Results for crystals that contain gallium: densities of states near the Fermi level

Listed below are 9 crystals that contain gallium together with their densities of states near the Fermi level. These quantities were computed with PBE, and the calculations were run in GPAW 26.7.0. The crystal structures used in these calculations had previously been relaxed with PBEsol. Of the quantities listed, the mean atomic mass alone is taken from the formula and not from the calculations.

| crystal | structure | mean atomic mass (u) | DOS within 0.2 eV of the Fermi level (states/eV per atom) |
|---|---|---|---|
| ZrGa3 | I4/mmm | 75.1 | 0.229 |
| Al2Ga2SbN3 | Pm | 44.6 | 0.235 |
| Al2GaNi2 | P3m1 | 48.2 | 0.265 |
| Ga2Au | antifluorite | 112.1 | 0.301 |
| Zr2GaBi | Amm2 | 115.3 | 0.364 |
| GaAu2Sb | Pmn2_1 | 146.4 | 0.383 |
| Ga2Ge | I4/mcm | 70.7 | 0.385 |
| NbGaGeC | P3m1 | 61.8 | 0.442 |
| V3Ga | Pm-3n | 55.6 | 1.836 |

The mean atomic mass does not follow the density of states near the Fermi level in any recognizable way across the crystals listed.